This table holds formation energy, volume per atom and shear modulus of 14 crystals of space group C2/m. None of it is measured. I calculated everything with SevenNet-0+D3(BJ) in SevenNet.

| crystal | formation energy (eV/atom) | volume per atom (Å³) | shear modulus (GPa) |
|---|---|---|---|
| Sb4Te3S3 | -0.19 | 28.2 | 11.0 |
| Zn2GeSnO6 | -1.62 | 11.6 | 62.8 |
| ScGa2Cu3O6 | -1.71 | 11.7 | 40.9 |
| Sr2SnPbO6 | -2.11 | 14.3 | 49.2 |
| ScAl2Cu3O6 | -2.20 | 10.8 | 59.2 |
| ScAlCu2O4 | -2.24 | 11.4 | 54.2 |
| La2YCu3O6 | -2.35 | 17.1 | 22.0 |
| ScAlIn2O6 | -2.43 | 11.2 | 79.9 |
| Na2Nb4O11 | -2.48 | 14.7 | 22.8 |
| HfGeO4 | -2.62 | 12.9 | 34.4 |
| BaSi2O5 | -2.79 | 11.3 | 73.1 |
| Ba2LaNbO6 | -3.09 | 16.4 | 39.0 |
| ScAlO3 | -3.37 | 11.3 | 69.8 |
| LaY5Nb2O14 | -3.38 | 13.4 | 73.6 |

Of all entries, ScAlIn2O6 has the highest shear modulus (79.9 GPa) and Sb4Te3S3 the lowest (11.0 GPa). A larger volume per atom tends to go with a lower shear modulus, though not in every case. One exception: LaY5Nb2O14 has a larger volume per atom than ScAl2Cu3O6, 13.4 Å³ against 10.8 Å³, but its shear modulus is higher, 73.6 GPa against 59.2 GPa. A further case is Sr2SnPbO6 and HfGeO4. Sr2SnPbO6 has a larger volume per atom than HfGeO4 (14.3 Å³ vs. 12.9 Å³), while its shear modulus is higher (49.2 GPa vs. 34.4 GPa). 4 crystals contain aluminium. Their shear modulus averages 65.8 GPa, against 42.9 GPa for the remaining ones.